## Point defects in crystals that contain iodine compared by defect formation energy and maximum gap near the Fermi level

The table lists defect formation energy and maximum gap near the Fermi level for 19 point defects in crystals that contain iodine, all calculated with PBE+D3(BJ) in VASP.

| crystal | crystal structure | defect | defect formation energy (eV) | max. gap near the Fermi level (eV) |
|---|---|---|---|---|
| MgI2 | CdI2 type | Mg-on-I antisite, cell of 27 atoms | 8.49 | 2.238 |
| SrI2 | fluorite | Sr vacancy, cell of 23 atoms | 6.62 | 3.033 |
| MgHgI4 | P2_1/m | Mg vacancy, cell of 23 atoms | 3.96 | 1.517 |
| MgPbI4 | P-3m1 | Pb vacancy, cell of 23 atoms | 3.12 | 2.529 |
| ZrIN | R-3m | N vacancy, cell of 23 atoms | 3.11 | 0.722 |
| BiSeI | Pnma | I vacancy, cell of 23 atoms | 2.40 | 1.049 |
| Sb2SeSI2 | Pmn2_1 | I vacancy (site 1 of 2), cell of 23 atoms | 2.26 | 0.819 |
| Cd2I3Cl | R-3m | Cd interstitial, cell of 25 atoms | 1.32 | 0.892 |
| SbSI | Pnma | I-on-S antisite, cell of 24 atoms | 1.16 | 1.321 |
| InAgI4 | P2/m | H interstitial, cell of 25 atoms | 1.03 | 1.145 |
| Cd2Hg2I5Cl3 | Pmm2 | I interstitial, cell of 25 atoms | 0.95 | 0.239 |
| CdHgI4 | P-4m2 | Hg-on-Cd antisite, cell of 24 atoms | 0.83 | 1.335 |
| SbSeI | Pnma | I-on-Se antisite, cell of 24 atoms | 0.78 | 1.185 |
| Ag4I3Cl | P3m1 | Ag vacancy (site 1 of 4), cell of 31 atoms | 0.68 | 1.138 |
| BiTeI | P3m1 | I-on-Te antisite, cell of 27 atoms | 0.25 | 1.187 |
| LiAgAu2I8 | P-1 | Ag-on-Au antisite (site 1 of 2), cell of 24 atoms | 0.11 | 1.803 |
| BiSb2I2Br | Pmn2_1 | I interstitial, cell of 37 atoms | -0.58 | 0.398 |
| LiAuI4 | P2_1/c | Li-on-Au antisite, cell of 24 atoms | -1.45 | 1.685 |
| PI3 | R-3 | F interstitial, cell of 33 atoms | -1.89 | 1.391 |

In this table the defect formation energy and the maximum gap near the Fermi level show no clear relation. The Pb vacancy in MgPbI4 and the N vacancy in ZrIN have nearly the same defect formation energy, 3.12 eV and 3.11 eV, yet clearly different values of maximum gap near the Fermi level: 2.529 eV and 0.722 eV. Here every defect is neutral, and atoms are taken from or added to the pure elements.